**A computational survey of bulk modulus, elastic constant C13 and basal-plane phonon-limited resistivity at 300 K in crystals that contain zirconium**

The following table summarizes calculated bulk modulus, elastic constant C13 and basal-plane phonon-limited resistivity at 300 K for 8 crystals that contain zirconium. The calculations employed PBEsol as implemented in the unnamed plane-wave code.

| crystal | bulk modulus (GPa) | C13 (GPa) | basal-plane phonon-limited resistivity at 300 K (μΩ cm) |
|---|---|---|---|
| ZrNb2MoN4 (P-6m2) | 323.96 | 188.00 | 36.91 |
| ZrTaN2 (P-6m2) | 309.33 | 173.11 | 29.54 |
| ZrHf3N4 (P4/mmm) | 280.89 | 115.67 | 11.24 |
| Zr2HfNbN4 (I-4m2) | 287.64 | 113.06 | 25.05 |
| Zr2TaSi2 (P4/mbm) | 168.38 | 108.69 | 13.78 |
| ZrTiGe (P4/nmm) | 119.85 | 72.06 | 38.12 |
| Zr2AlSb3 (P-4m2) | 100.93 | 56.96 | 20.33 |
| ZrTaSi2 (P4/mmm) | 144.11 | 39.43 | 46.50 |

A higher bulk modulus is, for the most part, accompanied by a higher elastic constant C13. This tendency is not without exceptions. Although Zr2HfNbN4 has the higher bulk modulus (287.64 GPa against 280.89 GPa for ZrHf3N4), its elastic constant C13 of 113.06 GPa is lower than that of ZrHf3N4, 115.67 GPa. Of all entries, ZrNb2MoN4 shows the highest bulk modulus, 323.96 GPa, whereas the bulk modulus of Zr2AlSb3, 100.93 GPa, is the lowest. Separating the 4 crystals that contain nitrogen from the rest gives mean bulk modulus values of 300.45 GPa and 133.32 GPa, respectively.